### Comparing Poisson's ratio, transverse speed of sound, estimated Vickers hardness and elastic constant C13 among crystals of space group R3m that contain arsenic

Using MACE 0.3.16 with MACE-MPA-0, the Poisson's ratio, transverse speed of sound, estimated Vickers hardness and elastic constant C13 were calculated for 13 crystals of space group R3m that contain arsenic, and the results are gathered in the table.

| crystal | Poisson's ratio | transverse speed of sound (km/s) | estimated Vickers hardness (GPa) | C13 (GPa) |
|---|---|---|---|---|
| Al5As2P2N | 0.39 | 2.678 | 3.3 | 65 |
| In5As2P2N | 0.34 | 2.148 | 3.6 | 43 |
| InBSbAs | 0.33 | 1.928 | 3.1 | 39 |
| Al8As4P3N | 0.33 | 3.276 | 5.1 | 58 |
| In8As4P3N | 0.33 | 2.130 | 3.6 | 38 |
| AlIn4As3P2 | 0.32 | 2.293 | 3.8 | 38 |
| In2AsP | 0.32 | 2.205 | 3.6 | 37 |
| AlGaIn3As5 | 0.32 | 2.150 | 3.5 | 32 |
| Ga5AsP3N | 0.31 | 2.748 | 5.2 | 48 |
| Ga4InAs5 | 0.30 | 2.292 | 4.1 | 31 |
| Al3Ga5As4P4 | 0.29 | 3.146 | 6.0 | 44 |
| Ga8As4P3N | 0.29 | 2.772 | 5.5 | 42 |
| B5As2P3 | 0.27 | 4.875 | 14.1 | 85 |

Broadly, crystals with a higher estimated Vickers hardness tend to have a lower Poisson's ratio. Not every crystal follows this pattern. Compare Al8As4P3N and In2AsP, whose estimated Vickers hardness values are 5.1 GPa and 3.6 GPa, respectively. Although the estimated Vickers hardness of Al8As4P3N is higher, its Poisson's ratio (0.33) is higher than that of In2AsP (0.32). Among these crystals, Al5As2P2N has the highest Poisson's ratio at 0.39, while B5As2P3 has the lowest at 0.27. The mean Poisson's ratio is 0.30 among the 5 crystals that contain gallium and 0.33 among the rest. These calculations cannot show whether all of the crystals here can be made, and a few of them exist only on paper so far.